Here we collect calculated volumes per atom for 17 crystals with the rock-salt structure. The calculations used SevenNet-0 and were run in SevenNet. Unlike the other columns, the mean atomic mass follows from the chemical formula and needs no calculation.

```
crystal	mean atomic mass (u)	volume per atom (Å³)
NaI	74.95	34.54
AgBr	93.89	25.09
YSe	83.94	24.15
ScSe	61.96	20.55
YBi	148.94	31.85
TaC	96.48	11.27
InSb	118.29	28.85
PbTe	167.40	35.41
SrTe	107.61	38.07
KH	20.05	22.96
AgCl	71.66	22.15
LiH	3.97	8.04
YbS	102.56	22.76
MoN	54.98	10.33
SrS	59.84	27.88
NaF	20.99	12.93
MgS	28.18	17.82
```

Crystals with a higher mean atomic mass mostly have a larger volume per atom as well, though this is a tendency and not a strict rule. The trend does not hold for TaC and KH. The mean atomic mass is 96.48 u for TaC and 20.05 u for KH, while the volume per atom is 11.27 Å³ and 22.96 Å³ respectively, so the volume per atom of TaC is smaller. Looking at the volume per atom column, the largest value is 38.07 Å³ for SrTe and the smallest is 8.04 Å³ for LiH.